The table gives calculated values of the Debye temperature, density, shear modulus and mean nearest-neighbour distance for 14 crystals that contain nitrogen. The calculations were done in MACE with MACE-MPA-0.

| crystal | elastic Debye temperature (K) | density (g/cm³) | shear modulus (GPa) | mean nearest-neighbour distance (Å) |
|---|---|---|---|---|
| BN (zinc blende) | 1703.6 | 3.43 | 307 | 1.57 |
| ZrSi3GeSnN8 (Pm) | 440.4 | 4.44 | 42 | 1.82 |
| ScAlInN3 (Cc) | 472.2 | 4.68 | 53 | 1.98 |
| InBPN (Pmc2_1) | 315.7 | 4.90 | 26 | 1.87 |
| Sc2AlGa2N5 (R-3m) | 705.4 | 5.33 | 113 | 2.14 |
| ScIn2N3 (Cmc2_1) | 381.1 | 5.63 | 46 | 2.14 |
| La2PN (P4/mmm) | 348.1 | 5.77 | 52 | 2.85 |
| YScIn2N4 (I-4m2) | 524.3 | 6.64 | 93 | 2.29 |
| Nb4VN5 (I4/mmm) | 517.2 | 7.71 | 89 | 2.14 |
| Nb3InN4 (Pm-3m) | 399.3 | 8.08 | 58 | 2.26 |
| ZrHfN2O (Cm) | 437.7 | 8.49 | 78 | 2.14 |
| HfCr2N3 (I4/mmm) | 409.4 | 8.85 | 62 | 2.01 |
| ZrHf2TaN4 (P3m1) | 515.4 | 12.37 | 152 | 2.24 |
| Ta2MoN3 (P-6) | 353.0 | 12.63 | 68 | 2.05 |

The shear modulus and the Debye temperature seem to follow each other: in most cases, a crystal with a higher shear modulus also has a higher Debye temperature. Ta2MoN3 and ZrSi3GeSnN8 go against this tendency. Ta2MoN3 has the higher shear modulus of the two (68 GPa against 42 GPa), but its Debye temperature (353.0 K) is lower than that of ZrSi3GeSnN8 (440.4 K). Among these crystals, the shear modulus is highest for BN (307 GPa) and lowest for InBPN (26 GPa).